Computed values for films that contain germanium: surface energy and mean nearest-neighbour distance

This table gives 12 films that contain germanium and their surface energy and mean nearest-neighbour distance. All values come from SevenNet-0 calculations run in SevenNet 0.13.0.

```
crystal          crystal structure    film  surface energy (J/m²)  mean nearest-neighbour distance (Å)
CaGe2(10-10)                P6_3mc   3.5 Å                    0.6                                 2.74
LaCuAuGe2(100)               I-4m2   8.5 Å                    0.8                                 2.65
WGe2(001)                   I4/mmm   4.1 Å                    0.7                                 2.63
TiNbSi2Ge2(100)                 C2   8.5 Å                    1.1                                 2.62
W3Si4Ge2(100)                 Fmm2   6.9 Å                    1.1                                 2.56
ReGe2(100)                    C2/m  16.0 Å                    1.2                                 2.56
PtGe2(010)                    Pnnm   6.2 Å                    0.8                                 2.49
LaNi2SiGe(110)                I4mm   8.2 Å                    1.0                                 2.42
GeO2(100)                   rutile   9.0 Å                    0.8                                 1.87
Al4GeO8(001)                  C2/m  15.2 Å                    1.3                                 1.80
Al2Ge2O7(001)                 C2/c  13.7 Å                    1.1                                 1.76
Si2GeN4(010)                P2_1/m   6.0 Å                    2.3                                 1.69
```

Of the crystals in the table, CaGe2(10-10) has the largest mean nearest-neighbour distance, at 2.74 Å. Si2GeN4(010) has the smallest, at 1.69 Å. The table shows a tendency. The larger the mean nearest-neighbour distance, the lower the surface energy, in most cases. Compare TiNbSi2Ge2(100) and GeO2(100). The mean nearest-neighbour distance is 2.62 Å for TiNbSi2Ge2(100) and 1.87 Å for GeO2(100). The surface energy is 1.1 J/m² for TiNbSi2Ge2(100) and 0.8 J/m² for GeO2(100). So TiNbSi2Ge2(100) has the larger mean nearest-neighbour distance but the higher surface energy.